We calculate the minimum direct gap and mean nearest-neighbour distance of 8 sheets that contain bismuth with PBE+D3(BJ) in GPAW 26.7.0, and the following table reports the results.

<table>
<tr><th>crystal</th><th>form</th><th>minimum direct gap (eV)</th><th>mean nearest-neighbour distance (Å)</th></tr>
<tr><td>NbBiSe2S2</td><td>single layer</td><td>0.34</td><td>2.5228</td></tr>
<tr><td>BiClO</td><td>single layer</td><td>3.49</td><td>2.5698</td></tr>
<tr><td>YBiSe2S</td><td>single layer</td><td>1.89</td><td>2.7864</td></tr>
<tr><td>ScBiTeSe2</td><td>parallel, Te over Sc</td><td>0.46</td><td>2.8252</td></tr>
<tr><td>BiSbTe2S</td><td>parallel, Te over S</td><td>0.57</td><td>2.9590</td></tr>
<tr><td>YBiTe3</td><td>single layer</td><td>1.25</td><td>3.0368</td></tr>
<tr><td>BiSbTe3</td><td>parallel, Te over Te</td><td>0.80</td><td>3.0463</td></tr>
<tr><td>BiTeI</td><td>2 layers</td><td>1.39</td><td>3.1152</td></tr>
</table>

The minimum direct gap spans a range from 0.34 eV for NbBiSe2S2 to 3.49 eV for BiClO. Knowing the mean nearest-neighbour distance of a crystal in this table tells little about its minimum direct gap. A mean minimum direct gap of 0.89 eV characterizes the 5 crystals that contain tellurium, compared with 1.91 eV for the others.